The outward shift of the neighbours and defect formation energy of 8 point defects in crystals that contain molybdenum were calculated with PBE in the unnamed plane-wave code and are listed below.

```
crystal     crystal structure                               defect  mean outward shift of neighbours (Å)  defect formation energy (eV)
CrMoCN                   Pmm2         Cr vacancy, cell of 31 atoms                                 0.084                         2.783
W2MoSi4Ge2               Imm2          W vacancy, cell of 26 atoms                                -0.024                         2.561
W2MoN3                    R32          W vacancy, cell of 23 atoms                                 0.064                        -2.134
Cs2MoCl6                Fm-3m         Mo vacancy, cell of 35 atoms                                 0.706                         6.588
NbWMo2                   Cmm2          W vacancy, cell of 35 atoms                                -0.017                         3.788
Al2Mo                  P4/mmm  Al-on-Mo antisite, cell of 36 atoms                                 0.026                        -0.466
TaMoSe4                     –  Mo vacancy, sheet, cell of 35 atoms                                 0.004                         4.289
TiMo2Si6                 C222         Mo vacancy, cell of 35 atoms                                -0.073                         3.254
```

In this table, defect formation energy and outward shift of the neighbours show no clear relation. Of all entries, the Mo vacancy in Cs2MoCl6 has the largest outward shift of the neighbours and the Mo vacancy in TiMo2Si6 the smallest: 0.706 Å and -0.073 Å. Defect energies are given for neutral defects, with atoms exchanged with the pure elements.